Using Quantum ESPRESSO 7.5 at the vdW-DF3-opt2 level, we obtain the density and lattice parameter b of 8 crystals of space group Fmm2, listed in the table.

```
crystal	density (g/cm³)	b (Å)
ZrHfTa2Si2	11.1	9.0976
Zr3MoSi2	6.7	8.8242
ZrTa2MoSi2	10.3	8.7802
Ta3MoSi2	12.3	8.5837
Ti3MoSi2	5.5	8.4074
GaCd2AgSe2S2	5.2	8.3923
V3MoSi2	6.3	8.1505
BN	2.3	6.5254
```

- Sorting by lattice parameter b, we find that the density mostly rises along with it.
- Zr3MoSi2 departs from this tendency. Its lattice parameter b is larger than that of Ta3MoSi2 (8.8242 Å against 8.5837 Å), but its density is lower (6.7 g/cm³ against 12.3 g/cm³).
- The 3 crystals that contain zirconium have a mean lattice parameter b of 8.9007 Å, and the others have one of 8.0119 Å.
- The lattice parameter b spans from 6.5254 Å for BN to 9.0976 Å for ZrHfTa2Si2.